Poisson's ratio and mean nearest-neighbour distance across a set of crystals that contain palladium

For this exercise we calculated the Poisson's ratio and mean nearest-neighbour distance of 11 crystals that contain palladium with WC, using SIESTA 5.4.2, and collected the results in the table. The mean atomic mass in the table is not a result of the calculations. It follows from the formula alone.

| crystal | Poisson's ratio | mean atomic mass (u) | mean nearest-neighbour distance (Å) |
|---|---|---|---|
| PdPt3 (Cu3Au type) | 0.388 | 173 | 2.7648 |
| AuPd (CsCl type) | 0.394 | 152 | 2.7457 |
| Pd3Pt (Cu3Au type) | 0.381 | 129 | 2.7510 |
| Pd3Ru (Cu3Au type) | 0.321 | 105 | 2.7243 |
| LiPdSn2 (Heusler) | 0.418 | 88 | 2.9118 |
| CuPd (CsCl type) | 0.376 | 85 | 2.5636 |
| Ni3Pd (Cu3Au type) | 0.318 | 71 | 2.5386 |
| MgPd (P4/mmm) | 0.343 | 65 | 2.7363 |
| LiPd (WC type) | 0.322 | 57 | 2.6104 |
| LiPd (CsCl type) | 0.325 | 57 | 2.5509 |
| LiPd (R-3m) | 0.331 | 57 | 2.6139 |

Crystals with a larger mean nearest-neighbour distance mostly have a higher Poisson's ratio as well, although this is a tendency rather than a strict rule. Pd3Ru and CuPd go against this. The mean nearest-neighbour distance is larger for Pd3Ru (2.7243 Å) than for CuPd (2.5636 Å), whereas the Poisson's ratio of Pd3Ru, 0.321, is lower than that of CuPd, 0.376. No crystal in the table exceeds LiPdSn2 in Poisson's ratio (0.418), and none falls below Ni3Pd (0.318).